### A table of crystals that contain oxygen with their Young's modulus, bulk modulus and volume per atom

Let us work through a set of 10 crystals that contain oxygen. Their Young's modulus, bulk modulus and volume per atom were calculated with Quantum ESPRESSO 7.5 at the PBEsol level and are listed below.

```
crystal                    Young's modulus (GPa)  bulk modulus (GPa)  volume per atom (Å³)
RbNbO3 (cubic perovskite)                  304.1                 188                13.028
MgHfB2O6 (R-3)                             203.9                 146                 9.787
LiNbO3 (P6_3)                              224.0                 142                 9.868
GaInAg2O4 (P2/m)                           106.0                 138                13.212
K2SrNb2O7 (I4/mmm)                         143.9                 104                14.213
LiInO2 (I4_1/amd)                          145.0                 103                10.826
KBiO3 (cubic perovskite)                   167.9                  94                15.086
Sr2SO (P4/mmm)                             104.5                  64                22.298
Ba2WMoO8 (I-4)                              66.8                  64                16.515
NaReO4 (I4_1/a)                             35.0                  29                13.932
```

Reading down the volume per atom column, Sr2SO has the largest value at 22.298 Å³, and MgHfB2O6 has the smallest at 9.787 Å³. In most rows, the bulk modulus is lower when the volume per atom is larger. This is a tendency rather than a strict rule.

An exception appears with RbNbO3 and LiNbO3. Although RbNbO3 has the larger volume per atom (13.028 Å³ against 9.868 Å³), its bulk modulus of 188 GPa is higher than the 142 GPa of LiNbO3. GaInAg2O4 and LiInO2 also go against the tendency. The volume per atom of GaInAg2O4 is larger (13.212 Å³ versus 10.826 Å³), and still the bulk modulus of GaInAg2O4, at 138 GPa, is higher than that of LiInO2, at 103 GPa.